### Calculated work function, mean nearest-neighbour distance and surface energy for films with (110) faces

The table below lists 11 films with (110) faces with their work function, mean nearest-neighbour distance and surface energy. All of these values come from PBEsol calculations run in the unnamed code.

```
crystal         crystal structure    film  work function (eV)  mean nearest-neighbour distance (Å)  surface energy (J/m²)
La3PTe2(110)               I4/mmm   9.5 Å                3.01                                 2.95                   0.51
HfTaNbC3(110)                I4mm   4.5 Å                3.31                                 2.17                   1.99
ThPdSn(110)          half-Heusler  14.2 Å                3.45                                 2.82                   1.49
MgTi(110)               CsCl type   9.4 Å                3.65                                 2.75                   1.09
WMoN2(110)                   Pmm2   5.0 Å                3.89                                 2.06                   2.12
In(110)                       bcc   7.9 Å                4.04                                 3.21                   0.39
InPb4Te5(110)              I4/mmm   6.4 Å                4.33                                 2.99                   0.19
AlPd(110)                   P2_13   3.4 Å                4.44                                 2.44                   1.84
NbP(110)                   I4_1md   4.7 Å                4.70                                 2.48                   2.30
ZnAlIr4B4(110)               C2/m   8.5 Å                4.90                                 2.16                   2.67
NiSi(110)                    Pnma   4.2 Å                4.92                                 2.26                   2.18
```

The surface energy and the mean nearest-neighbour distance mostly pull in opposite directions here. Where the surface energy is higher, the mean nearest-neighbour distance is usually smaller. One pair that breaks the pattern is NbP(110) and HfTaNbC3(110). The surface energy of NbP(110) is 2.30 J/m² and that of HfTaNbC3(110) is 1.99 J/m², yet the mean nearest-neighbour distance of NbP(110), 2.48 Å, is larger than the 2.17 Å of HfTaNbC3(110). If you scan the surface energy column, the top value belongs to ZnAlIr4B4(110) with 2.67 J/m² and the bottom value to InPb4Te5(110) with 0.19 J/m².